**Computed gap between filled and empty levels and defect formation energy for a set of point defects in crystals that contain sulfur**

Every value in the table below is a calculated one: CP2K was used with PBEsol to obtain the gap between filled and empty levels and defect formation energy of 12 point defects in crystals that contain sulfur.

\begin{tabular}{lrrrr}
\hline
crystal & crystal structure & defect & gap between filled and empty levels (eV) & defect formation energy (eV) \\
\hline
Cd2SeS & P3m1 & S-on-Se antisite (site 2 of 2), cell of 32 atoms & 0.61 & -0.25 \\
Ge4Te3S & Pm & Ge vacancy (next to 2 S and 2 Te), cell of 31 atoms & 0.00 & 0.22 \\
Cd3TeSeS & P3m1 & Se interstitial, cell of 25 atoms & 0.13 & 1.37 \\
SrCu2S2 & I4/mmm & H interstitial, cell of 46 atoms & 0.00 & 1.46 \\
AlGaS3 & C2/m & S interstitial, cell of 31 atoms & 0.69 & 1.49 \\
Ta4SeS3N4 & I4mm & N vacancy, cell of 23 atoms & 0.00 & 1.53 \\
Li2S & I4/mmm & S interstitial, −1\% biaxial strain in the (001) plane, cell of 49 atoms & 2.44 & 1.54 \\
Pb2SeS & Pmmm & Se vacancy, +0.75\% biaxial strain in the (100) plane, cell of 31 atoms & 0.00 & 1.84 \\
LaCuSO & P4/nmm & H interstitial, +1\% biaxial strain in the (001) plane, cell of 33 atoms & 0.00 & 2.12 \\
Ga2CS & Cm & Ga interstitial, +3.6\% biaxial strain in the (10-10) plane, cell of 33 atoms & 0.00 & 2.73 \\
ZnCd3SeS3 & P3m1 & S vacancy (site 2 of 3), cell of 31 atoms & 1.41 & 2.77 \\
Cd2HgS3 & I-4m2 & Hg vacancy, +1\% biaxial strain in the (001) plane, cell of 29 atoms & 0.00 & 2.85 \\
\hline
\end{tabular}

The defect formation energy ranges from −0.25 eV for the S-on-Se antisite in Cd2SeS up to 2.85 eV for the Hg vacancy in Cd2HgS3. If you compare the gap between filled and empty levels with the defect formation energy crystal by crystal, no clear trend appears. The N vacancy in Ta4SeS3N4 and the S interstitial in Li2S have nearly the same defect formation energy, 1.53 eV and 1.54 eV, but clearly different values of gap between filled and empty levels: 0.00 eV and 2.44 eV.

Two conventions apply to the defects: they are neutral, and their energies are for atoms exchanged with the pure elements.